## Formation energy, density, mean nearest-neighbour distance and minimum direct gap of crystals that contain nitrogen

Using SIESTA 5.4.2 with RPBE, the formation energy, density, mean nearest-neighbour distance and minimum direct gap were calculated for 10 crystals that contain nitrogen, and the results are collected in the table below.

| crystal | formation energy (eV/atom) | density (g/cm³) | mean nearest-neighbour distance (Å) | minimum direct gap (eV) |
|---|---|---|---|---|
| B2PN (P-4m2) | -0.320 | 3.10 | 1.750 | 0.61 |
| AlGa5N6 (Cm) | -0.607 | 5.34 | 1.961 | 1.99 |
| ScAlN2 (R3m) | -1.448 | 3.23 | 1.972 | 3.18 |
| ScN (P6_3/mmc) | -1.916 | 3.54 | 2.166 | 1.22 |
| AlN (zinc blende) | -1.370 | 3.16 | 1.912 | 4.15 |
| AlN (wurtzite) | -1.412 | 3.17 | 1.909 | 4.10 |
| ScAlN2 (Pna2_1) | -1.537 | 3.30 | 1.958 | 3.12 |
| Sc3In2N5 (C2/m) | -1.006 | 5.79 | 2.267 | 1.62 |
| CsLaNF (R3m) | -1.926 | 5.24 | 2.722 | 1.80 |
| AlN (rock salt) | -1.256 | 4.00 | 2.042 | 5.45 |

Among these crystals, the mean nearest-neighbour distance is largest for CsLaNF (2.722 Å) and smallest for B2PN (1.750 Å). There is a general tendency for the mean nearest-neighbour distance and the density to rise together, so a larger mean nearest-neighbour distance usually comes with a higher density. ScN departs from this tendency: its mean nearest-neighbour distance is larger than that of AlGa5N6 (2.166 Å against 1.961 Å), yet its density is lower (3.54 g/cm³ against 5.34 g/cm³). AlGa5N6 and ScAlN2 (R3m) are almost equal in mean nearest-neighbour distance, at 1.961 Å and 1.972 Å, yet they differ clearly in density, which is 5.34 g/cm³ for AlGa5N6 and 3.23 g/cm³ for ScAlN2 (R3m).